# Results for crystals that contain aluminium: densities of states near the Fermi level

We calculate densities of states near the Fermi level for 20 crystals that contain aluminium with PBE, using FLEUR, and list them below. All structures were relaxed with r2SCAN before these calculations. The atomic mass column needs no calculation. Each value derives from the formula.

```
crystal              DOS within 0.2 eV of the Fermi level (states/eV per atom)  mean atomic mass (u)
AlIr (R-3m)                                                               0.53                 109.6
TaAl (Cmmm)                                                               0.37                 104.0
AlWAsC (P3m1)                                                             0.56                  74.4
MgAlAg2 (Heusler)                                                         0.21                  66.8
AlRh (CsCl type)                                                          0.27                  64.9
HfAl3 (I4/mmm)                                                            0.29                  64.9
AlRu (CsCl type)                                                          0.79                  64.0
AlMo (Cmmm)                                                               0.56                  61.5
AlWN2 (P3m1)                                                              0.67                  59.7
Al2CuAg (Pmm2)                                                            0.24                  56.3
Ti2AlRu (P3m1)                                                            0.83                  55.9
ZrAl3 (I4/mmm)                                                            0.27                  43.0
Al2Ga (Cmcm)                                                              0.40                  41.2
SrAl2Si2 (P-3m1)                                                          0.13                  39.6
TiAl (P3m1)                                                               0.88                  37.4
NbAlN2 (P3m1)                                                             0.45                  37.0
TiAl3 (C2/m)                                                              0.54                  32.2
TiAl3 (Cu3Au type)                                                        0.58                  32.2
CaAl2 (cubic Laves)                                                       0.47                  31.3
CaAl2Si2 (P-3m1)                                                          0.13                  30.0
```

Crystals that contain titanium (4 in the table) average 0.71 states/eV per atom in density of states near the Fermi level, against 0.40 states/eV per atom for the others. In this set, mean atomic masses do not follow densities of states near the Fermi level in any clear way.